## Crystals that contain germanium: elastic constant C33 and elastic constant C44

This table gives elastic constant C33 and elastic constant C44 for 14 crystals that contain germanium, all values calculated with PET-OMat-S in UPET.

```
crystal             C33 (GPa)  C44 (GPa)
CdGe2SnP4 (I-4)         36.26          7
GePb2C (P6_3mc)         69.02         17
Si5Ge2Sn5 (P3m1)        84.89         20
CaY2Ge2 (P4/mbm)        96.14         46
LaCoNiGe2 (I-4m2)      138.22         64
Fe6PtGe (P4/mmm)       138.45         91
Si13Ge (R3m)           179.81         53
ThPt2Ge2 (P4/nmm)      185.68         21
Si2Ge5C3 (R3m)         195.70         53
TiMoGe (P-62m)         212.15         74
Nb3Co3Si2Ge (P-6)      261.06        125
Fe2Co3Ge (P-3m1)       316.55         61
PtIrSiGe (P4mm)        341.68         87
Nb4GeC3 (P6_3/mmc)     388.57        162
```

The elastic constant C33 ranges from 36.26 GPa for CdGe2SnP4 to 388.57 GPa for Nb4GeC3. Elastic constant C44 and elastic constant C33 tend to rise together, a higher elastic constant C44 mostly going with a higher elastic constant C33. Although the elastic constant C44 of Fe6PtGe is higher than that of Fe2Co3Ge (91 GPa against 61 GPa), its elastic constant C33 is lower (138.45 GPa against 316.55 GPa).

Whether each of these crystals can be made is not shown by such calculations. Some of them exist only on paper.